Below are the density and lattice parameter a of 9 crystals with the fcc structure. These were computed, not measured. We used PBEsol+D3(BJ)+ATM as run in GPAW 26.7.0.

```
crystal  density (g/cm³)   a (Å)
Pb                  12.1  4.8484
In                   7.9  4.5945
Ag                  11.1  4.0058
Ti                   5.0  3.9898
Pt                  22.0  3.8922
Pd                  12.4  3.8444
Zn                   8.0  3.7837
Rh                  12.8  3.7665
Ni                   9.5  3.4539
```

The lattice parameter a was largest for Pb (4.8484 Å) and smallest for Ni (3.4539 Å). We looked for a link between lattice parameter a and density. The table showed none that was clear. Compare Pt with Pd. Their lattice parameter a values were close, 3.8922 Å and 3.8444 Å. Their density values, 22.0 g/cm³ and 12.4 g/cm³, were clearly apart.